### How crystals that contain aluminium compare in mean nearest-neighbour distance, Fermi velocity and density of states near the Fermi level

The table below lists the mean nearest-neighbour distance, Fermi velocity and density of states near the Fermi level of 15 crystals that contain aluminium, all calculated with LAK in VASP.

```
crystal  structure  mean nearest-neighbour distance (Å)  mean Fermi velocity (×10⁵ m/s)  DOS within 0.2 eV of the Fermi level (states/eV per atom)
AlSnTe2     P4/mmm                                3.107                             6.5                                                       0.38
HfAl       WC type                                2.992                             4.2                                                       0.98
TaAl       WC type                                2.879                             6.5                                                       0.39
TiAl3         Cmmm                                2.746                             5.1                                                       0.49
NbAl3         Cmmm                                2.739                             5.7                                                       0.46
TaAl3       I4/mmm                                2.726                             3.5                                                       0.15
LiAl2Pd    Heusler                                2.644                            11.3                                                       0.21
AlAs     rock salt                                2.641                             7.4                                                       0.35
NbAlCo2    Heusler                                2.608                             4.5                                                       0.20
CrAlMo        I4mm                                2.582                             3.3                                                       0.76
AlCu3         Pmmm                                2.571                            10.5                                                       0.27
AlCu2       I4/mmm                                2.556                            11.3                                                       0.21
MnAlMo        I4mm                                2.539                             3.5                                                       0.48
AlP      rock salt                                2.519                             6.2                                                       0.26
AlNi3        Fm-3m                                2.460                             3.0                                                       0.73
```

The largest mean nearest-neighbour distance in the table belongs to AlSnTe2, at 3.107 Å, and the smallest mean nearest-neighbour distance to AlNi3, at 2.460 Å. There is no obvious trend linking mean nearest-neighbour distance to Fermi velocity among these crystals.